For 14 films that contain caesium, band gap and electron affinity were calculated with PBEsol using VASP 6.6.1. The results are given below.

| crystal | crystal structure | film | band gap (eV) | electron affinity (eV) |
|---|---|---|---|---|
| Cs2PtC2(11-20) | P-3m1 | 5.6 Å | 0.72 | 0.59 |
| CsCl(001) | – | 14 Å, Cs at the surface | 4.73 | 1.09 |
| CsKSiF6(110) | F-43m | 6.1 Å | 6.65 | 1.13 |
| CsNa3O2(100) | C2/m | 6.7 Å | 1.03 | 1.40 |
| Cs3I2Br(100) | Cmmm | 15.7 Å | 3.36 | 1.45 |
| CsI(110) | rock salt | 5.4 Å | 3.88 | 1.52 |
| CsSbO2(001) | C2/c | 7.1 Å | 2.44 | 1.93 |
| CsBSe3(001) | P2_1/c | 8.9 Å | 1.65 | 2.91 |
| Cs2RbKS6(010) | Cm | 15.3 Å | 1.39 | 3.08 |
| CsReO4(001) | I4_1/amd | 14.7 Å | 4.04 | 3.39 |
| CsI3(010) | Pnma | 10.2 Å | 1.80 | 3.79 |
| Cs2TeI6(111) | Fm-3m | 6.7 Å | 1.66 | 4.12 |
| Cs2TiCl6(111) | Fm-3m | 17.6 Å | 2.28 | 4.31 |
| Cs2SnBr6(111) | Fm-3m | 12.5 Å | 1.53 | 4.73 |

No clear relation between band gap and electron affinity is seen in this table. The largest band gap in the table belongs to CsKSiF6(110) (6.65 eV), the smallest to Cs2PtC2(11-20) (0.72 eV).